### Calculated minimum optical phonon frequency, mean nearest-neighbour distance, maximum zone-centre phonon frequency without LO shift and density of crystals of space group P-42m

Listed here are 14 crystals of space group P-42m with their minimum optical phonon frequency, mean nearest-neighbour distance, maximum zone-centre phonon frequency without LO shift and density. I obtained every value from PET-OMat-S calculations run in UPET.

| crystal | min. optical phonon at Γ (cm⁻¹) | mean nearest-neighbour distance (Å) | max. phonon at Γ, no LO shift (cm⁻¹) | density (g/cm³) |
|---|---|---|---|---|
| Mn4H5 | 120.07 | 1.77 | 1251.9 | 5.4 |
| GeSnC14 | 199.86 | 1.68 | 1163.5 | 4.9 |
| ZrHf2TiO8 | 92.03 | 2.00 | 724.3 | 7.9 |
| Y2ScGaN4 | 132.00 | 2.11 | 591.7 | 4.6 |
| AlIn7P8 | 59.92 | 2.52 | 394.7 | 4.4 |
| NaLi2ZrCuSe4 | 62.23 | 2.60 | 361.6 | 3.5 |
| MgCdCu4Sn2S8 | 50.33 | 2.36 | 353.4 | 4.3 |
| Zn5CdP4 | -58.74 | 2.48 | 351.6 | 4.7 |
| CaCdCu4Sn2S8 | 43.05 | 2.39 | 339.9 | 4.2 |
| Zn3Cd3P4 | -52.94 | 2.56 | 290.9 | 5.1 |
| Zn2CdHgS4 | 42.09 | 2.43 | 288.8 | 5.1 |
| Mg3Cd3As4 | -56.63 | 2.73 | 278.8 | 4.6 |
| Zn3Cd3As4 | -29.77 | 2.65 | 171.3 | 5.7 |
| Zn2CdHgTe4 | 27.29 | 2.74 | 161.1 | 6.0 |

The minimum optical phonon frequency is highest for GeSnC14 and lowest for Zn5CdP4. Where the minimum optical phonon frequency is higher, the maximum zone-centre phonon frequency without LO shift tends to be higher too. Zn2CdHgTe4 and Zn5CdP4 go against this: Zn2CdHgTe4 has the higher minimum optical phonon frequency of the two (27.29 cm⁻¹ against -58.74 cm⁻¹), yet its maximum zone-centre phonon frequency without LO shift is lower (161.1 cm⁻¹ against 351.6 cm⁻¹). Among the 8 entries that contain cadmium, the minimum optical phonon frequency averages -4.42 cm⁻¹. The remaining crystals average 111.02 cm⁻¹. In the phonon table, I list imaginary frequencies as negative numbers. Any negative entry means the structure is not stable in this form. The calculations do not establish that each of these crystals can be made, and some of them are purely hypothetical.